Calculated volume per atom and bulk modulus of crystals that contain vanadium

Calculations with PET-OMat-S in UPET 0.3.1 gave the volume per atom and bulk modulus of the 14 crystals that contain vanadium in this table. The mean atomic mass needs no calculation of the crystal. The formula gives it.

```
crystal    structure  volume per atom (Å³)  bulk modulus (GPa)  mean atomic mass (u)
VMnB4           Pmmm                   7.7                 278                 24.85
Li2VMn3O8       C2/m                  10.7                 111                 25.54
HfV3O8          Immm                  10.9                 217                 38.28
V6PN2          P-31c                  11.8                 223                 40.52
Nb2VB3        I4/mmm                  11.6                 231                 44.86
V2AuRuO7          C2                  13.4                  91                 46.54
VMo2N3        Pmn2_1                   9.7                 358                 47.48
HfTiV2Si4         Pm                  14.6                 157                 55.07
VCo2            Immm                  11.4                 192                 56.27
VMnZn           Ama2                  13.2                 119                 57.09
VNi4Mo          Pmmn                  11.8                 212                 63.61
HfVSi2        Pmn2_1                  15.1                 161                 71.40
Ta3Nb2VN6         Pm                  10.7                 329                 71.97
Ta2VN3        Pmn2_1                  10.2                 336                 75.81
```

Where the volume per atom is larger, the bulk modulus tends to be lower. An exception: V6PN2 has a larger volume per atom than Li2VMn3O8 (11.8 Å³ against 10.7 Å³), and still its bulk modulus of 223 GPa is higher than that of Li2VMn3O8, 111 GPa. For the 4 crystals that contain nitrogen, the mean bulk modulus is 312 GPa. For the rest it is 177 GPa.